The following table gives the density of states near the Fermi level and mean nearest-neighbour distance of 12 crystals of four elements, as calculated with r2SCAN in VASP 6.6.1.

| crystal | structure | DOS within 0.2 eV of the Fermi level (states/eV per atom) | mean nearest-neighbour distance (Å) |
|---|---|---|---|
| Sc2Al4FeGe2 | I4/mmm | 0.411 | 2.5601 |
| ZrCo2NiGe4 | Pm | 0.522 | 2.3912 |
| Ti2PtMoSi4 | Pm | 0.563 | 2.4417 |
| Zr2Ti2CN3 | R3m | 0.344 | 2.1993 |
| ScSbTe2Se | Imm2 | 0.636 | 2.8874 |
| V2Co3PtSi2 | Pm | 0.598 | 2.3399 |
| TaW2MoN4 | Amm2 | 0.422 | 2.1844 |
| ZrHfCo4Si4 | Cmmm | 0.446 | 2.3508 |
| SrCaRu2O6 | P4/mmm | 0.231 | 2.1195 |
| CeCuPbO4 | I4mm | 0.113 | 2.1637 |
| Ta2CrMoP4 | P3m1 | 0.507 | 2.4383 |
| ZrNb2MoN4 | Cm | 0.262 | 2.2092 |

Among these crystals, SrCaRu2O6 had the smallest mean nearest-neighbour distance (2.1195 Å) and ScSbTe2Se the largest (2.8874 Å). In most cases, a larger mean nearest-neighbour distance was accompanied by a higher density of states near the Fermi level. A comparison of Sc2Al4FeGe2 and V2Co3PtSi2 gave a contrary result: Sc2Al4FeGe2 had a larger mean nearest-neighbour distance (2.5601 Å, against 2.3399 Å for V2Co3PtSi2), but its density of states near the Fermi level was lower (0.411 states/eV per atom, against 0.598 states/eV per atom). These results did not settle which of the crystals could actually be made. Some of them were purely hypothetical.